This table brings together 7 crystals that contain strontium and reports their band gap, basal-plane phonon-limited hole mobility at 300 K and volume per atom, which we compute with r2SCAN in VASP 6.6.1. Mobilities combine HSE06 bands (VASP) with GGA electron–phonon couplings (Quantum ESPRESSO).

| crystal | band gap (eV) | basal-plane phonon-limited hole mobility at 300 K (cm²/(V s)) | volume per atom (Å³) |
|---|---|---|---|
| Sr2TeS (R-3m) | 2.1 | 45.5 | 32.4 |
| SrMg2As2 (P-3m1) | 1.7 | 76.8 | 25.0 |
| SrMg2Sb2 (P-3m1) | 1.3 | 143.5 | 30.4 |
| SrPH (R3m) | 1.1 | 71.6 | 21.0 |
| SrAg2Se2 (P-3m1) | 1.0 | 39.7 | 24.9 |
| SrZn2N2 (P-3m1) | 0.9 | 81.2 | 13.5 |
| SrAl2C2 (P-3m1) | 0.7 | 70.1 | 14.1 |

Knowing the volume per atom of a crystal here tells little about its basal-plane phonon-limited hole mobility at 300 K. SrMg2Sb2 has the highest basal-plane phonon-limited hole mobility at 300 K in the table, 143.5 cm²/(V s), and SrAg2Se2 the lowest, 39.7 cm²/(V s).